### Films with (001) faces: mean nearest-neighbour distance, surface energy, density of states near the Fermi level and work function

This section reports calculated mean nearest-neighbour distance, surface energy, density of states near the Fermi level and work function for 10 films with (001) faces. All values come from PBEsol calculations carried out in the unnamed plane-wave code.

| crystal | crystal structure | film | mean nearest-neighbour distance (Å) | surface energy (J/m²) | DOS within 0.2 eV of the Fermi level (states/eV per atom) | work function (eV) |
|---|---|---|---|---|---|---|
| Ga4Ru3(001) | C2/m | 14.3 Å | 2.49 | 1.61 | 0.8 | 4.3 |
| PtSi(001) | Pnma | 11.8 Å | 2.40 | 1.71 | 0.3 | 4.8 |
| HfN(001) | rock salt | 4.5 Å | 2.22 | 1.74 | 0.5 | 2.9 |
| AlCo2Cu(001) | C2/c | 8.3 Å | 2.41 | 1.79 | 1.0 | 4.8 |
| NiSi(001) | Pnma | 13.8 Å | 2.26 | 2.15 | 0.4 | 4.5 |
| NbNi4P2(001) | P4_2/mnm | 7.0 Å | 2.25 | 2.34 | 0.8 | 4.8 |
| NbPt8(001) | I4/mmm | 3.9 Å | 2.64 | 2.43 | 1.1 | 5.6 |
| ZrRuP(001) | Pnma | 14.6 Å | 2.47 | 2.63 | 0.8 | 3.5 |
| Ta2NbC3(001) | Immm | 14.1 Å | 2.17 | 3.71 | 0.4 | 4.2 |
| V4W3(001) | I4/mmm | 10.6 Å | 2.56 | 4.09 | 1.4 | 4.3 |

At 1.4 states/eV per atom, the density of states near the Fermi level of V4W3(001) exceeds that of every other entry, and at 0.3 states/eV per atom, the density of states near the Fermi level of PtSi(001) is below all the rest. On balance, a higher density of states near the Fermi level goes with a larger mean nearest-neighbour distance in this set.

HfN(001) and PtSi(001) illustrate an exception: the density of states near the Fermi level of HfN(001) (0.5 states/eV per atom) is higher than that of PtSi(001) (0.3 states/eV per atom), but the mean nearest-neighbour distance of HfN(001) (2.22 Å) is smaller than that of PtSi(001) (2.40 Å). The comparison of AlCo2Cu(001) with Ga4Ru3(001) gives a further counter-example. The density of states near the Fermi level of AlCo2Cu(001) is higher (1.0 states/eV per atom versus 0.8 states/eV per atom), yet its mean nearest-neighbour distance is smaller, at 2.41 Å as opposed to 2.49 Å.